**Results for point defects in crystals that contain scandium: distance to the site's neighbours, change in volume per atom and maximum gap near the Fermi level**

Using Quantum ESPRESSO at the PBEsol level, we calculated the distance to the site's neighbours, change in volume per atom and maximum gap near the Fermi level of 8 point defects in crystals that contain scandium. The results are tabulated below.

| crystal | crystal structure | defect | mean distance to neighbours (Å) | change in volume (%) | max. gap near the Fermi level (eV) |
|---|---|---|---|---|---|
| Sc2O3 | P-3m1 | 16.7% N | 2.3861 | 1.30 | 2.705 |
| Sc2AlIn2N5 | R3m | Co-doped, cell of 40 atoms | 2.1164 | -0.72 | 0.973 |
| ScTlS2 | P6_3/mmc | N-doped, cell of 32 atoms | 2.0638 | -2.21 | 0.826 |
| ScAsO4 | I4_1/amd | 16.7% Si | 1.6375 | -0.88 | 3.479 |
| Sc2SeSO | P6_3mc | 8.33% Ca | 2.2806 | 3.27 | 0.382 |
| Sc3In2N5 | C2/m | 20% C | 2.2991 | 2.23 | 0.799 |
| ScN | zinc blende | 12.5% Mg | 2.1294 | -0.43 | 2.646 |
| Sc2GaInN4 | P3m1 | Sn-doped, cell of 32 atoms | 2.1511 | 2.20 | 1.171 |

- Sc2O3 with 16.7% N tops the table for distance to the site's neighbours with 2.3861 Å, while ScAsO4 with 16.7% Si comes last with 1.6375 Å.
- On the whole, the change in volume per atom tends to rise with the distance to the site's neighbours.
- For Sc2O3 with 16.7% N and Sc2SeSO with 8.33% Ca the pattern is reversed: Sc2O3 with 16.7% N has the larger distance to the site's neighbours (2.3861 Å vs 2.2806 Å) but the smaller change in volume per atom (1.30 % vs 3.27 %).
- For ScN with 12.5% Mg, the distance to the site's neighbours is 2.1294 Å and the change in volume per atom -0.43 %. For Sn-doped Sc2GaInN4, the figures are 2.1511 Å and 2.20 %, so a similar distance to the site's neighbours comes with a clearly different change in volume per atom.